Calculated electron affinity and mean nearest-neighbour distance of films that contain silicon

Listed below are 11 films that contain silicon together with their electron affinity and mean nearest-neighbour distance, as calculated with PBEsol in Quantum ESPRESSO.

| crystal | crystal structure | film | electron affinity (eV) | mean nearest-neighbour distance (Å) |
|---|---|---|---|---|
| MgSiO3(100) | C2/m | 10.3 Å | 3.312 | 1.773 |
| ZnSiAsP(010) | Cc | 11.6 Å | 4.624 | 2.296 |
| TiSiC2(11-20) | P6_3mc | 7.9 Å | 3.481 | 1.878 |
| Mg2Si2SO5(100) | – | 12 Å, S at the surface | 3.434 | 1.752 |
| TiNiSi(110) | half-Heusler | 9.8 Å | 4.150 | 2.328 |
| SiGeN2O(100) | P2_1 | 9.6 Å | 3.896 | 1.683 |
| VNiSi(110) | half-Heusler | 7.7 Å | 4.880 | 2.294 |
| CaMgSi(001) | Pnma | 12.4 Å | 2.532 | 2.773 |
| ZnSiS3(010) | Cc | 5.6 Å | 4.688 | 2.098 |
| CdSiN2(11-20) | R3m | 7.8 Å | 4.649 | 1.819 |
| Si3C(11-20) | P3m1 | 8.4 Å | 4.591 | 1.987 |

Knowing the mean nearest-neighbour distance of a crystal here tells us little about its electron affinity, since the two do not appear to be related in any clear way. A useful split is between the 3 crystals that contain magnesium and the others. The mean electron affinity is 3.093 eV for the former and 4.370 eV for the latter.